Surface energy, electron affinity and ionisation energy of films with (100) faces that contain nitrogen

Listed below are 12 films with (100) faces that contain nitrogen together with their surface energy, electron affinity and ionisation energy. All values were obtained from PBE calculations performed in Quantum ESPRESSO.

```
crystal	crystal structure	film	surface energy (J/m²)	electron affinity (eV)	ionisation energy (eV)
GaInN2(100)	Pmn2_1	8.5 Å	1.2	4.690	5.4
ZnGeN2(100)	Pna2_1	8.3 Å	1.5	4.492	5.5
AlIn2N3(100)	Cmc2_1	10.3 Å	1.4	4.382	5.2
ScIn2N3(100)	Cmc2_1	10.7 Å	1.3	4.256	5.4
GaIn2As2N(100)	Imm2	7.8 Å	0.3	4.186	4.9
Al2PN(100)	P-4m2	16.0 Å	0.8	4.133	4.9
LiNO2(100)	Imm2	9.9 Å	0.0	3.800	6.4
YSc5N6(100)	C2/m	13.8 Å	1.3	3.715	3.8
MgGeN2(100)	Pna2_1	11.1 Å	1.6	3.554	4.8
SrSnN2(100)	P4/nmm	8.0 Å	0.8	3.491	3.7
Sc5GaN6(100)	C2/m	20.3 Å	1.1	3.299	3.5
Y2Sc3N5(100)	C2/m	14.3 Å	2.8	3.031	3.1
```

GaInN2(100) shows the largest electron affinity in the set, 4.690 eV, while Y2Sc3N5(100) shows the smallest, 3.031 eV. The electron affinity and the ionisation energy broadly increase together: where the electron affinity is larger, the ionisation energy is usually higher. AlIn2N3(100) and LiNO2(100) run against the tendency: with an electron affinity of 4.382 eV against 3.800 eV, AlIn2N3(100) has the larger electron affinity, whereas its ionisation energy, 5.2 eV against 6.4 eV, is lower. Averaged over the 4 crystals that contain indium, the electron affinity is 4.378 eV, while the remaining crystals average 3.689 eV.